Computed values for crystals that contain oxygen: formation energy, mean nearest-neighbour distance and band gap

The formation energy, mean nearest-neighbour distance and band gap of 6 crystals that contain oxygen are shown below. They were computed with VASP 6.6.1 at the PBEsol level.

| crystal | formation energy (eV/atom) | mean nearest-neighbour distance (Å) | band gap (eV) |
|---|---|---|---|
| HfZnCu2O4 (P-3m1) | -1.4960 | 1.8761 | 0.00 |
| HfTa3O8 (C2/m) | -2.8670 | 2.0261 | 0.00 |
| CaZrTiPbO6 (Amm2) | -2.8789 | 2.0349 | 2.64 |
| Ca3WO6 (P2_1/c) | -2.9144 | 2.0381 | 3.16 |
| Sn2O (I4_1/amd) | -0.5928 | 2.3866 | 0.00 |
| In8Te3SO8 (P4/mmm) | -0.9639 | 2.3869 | 0.00 |

Of the crystals in the table, Sn2O has the highest formation energy, at -0.5928 eV/atom. Ca3WO6 has the lowest, at -2.9144 eV/atom. Most crystals with a higher formation energy show a smaller band gap. HfTa3O8 and Ca3WO6 have nearly the same formation energy, -2.8670 eV/atom and -2.9144 eV/atom. Their band gap differs clearly, at 0.00 eV and 3.16 eV.